The table below lists minimum direct gap, electron affinity and ionisation energy for 13 films that contain tellurium, all calculated with PBE in GPAW. All structures used here come from an earlier relaxation with PBEsol.

```
crystal          crystal structure    film  minimum direct gap (eV)  electron affinity (eV)  ionisation energy (eV)
WTeO6(10-10)                   R-3   7.3 Å                      0.9                    6.81                   7.673
HgTe(110)              zinc blende  13.8 Å                      0.4                    4.44                   4.806
Hg2TeSe(11-20)                 R3m   6.7 Å                      0.7                    4.31                   5.047
Hg3Te2Se(11-20)               P3m1   9.1 Å                      0.7                    4.24                   4.928
SiTe2(110)                   I-42d  15.5 Å                      1.0                    4.15                   5.104
ZnTe(10-10)                 P6_422  13.5 Å                      0.9                    4.04                   4.906
HgCdTe2(100)                Pmn2_1   9.2 Å                      1.3                    3.95                   5.212
Ge2TeS(11-20)                  R3m   4.0 Å                      1.0                    3.93                   4.891
Zn2HgTe2Se(100)               Imm2   8.6 Å                      1.2                    3.92                   5.151
Te8S(100)                       C2   7.4 Å                      0.9                    3.87                   4.679
Cd4HgTe5(100)                 Imm2   6.9 Å                      1.4                    3.68                   5.105
LiAgTe(110)           half-Heusler   6.9 Å                      1.4                    3.55                   4.304
RbAuTe(001)                   Pmma  14.4 Å                      1.7                    1.89                   3.581
```

- In most cases a larger electron affinity goes along with a smaller minimum direct gap.
- Compare HgCdTe2(100) with Te8S(100): HgCdTe2(100) has the larger electron affinity, 3.95 eV against 3.87 eV, and still its minimum direct gap is larger, 1.3 eV against 0.9 eV.
- WTeO6(10-10) and Hg3Te2Se(11-20) do not follow the trend either. The electron affinity of WTeO6(10-10) is larger (6.81 eV versus 4.24 eV), while its minimum direct gap is larger (0.9 eV versus 0.7 eV for Hg3Te2Se(11-20)).
- Of all the crystals listed, RbAuTe(001) has the largest minimum direct gap (1.7 eV) and HgTe(110) the smallest (0.4 eV).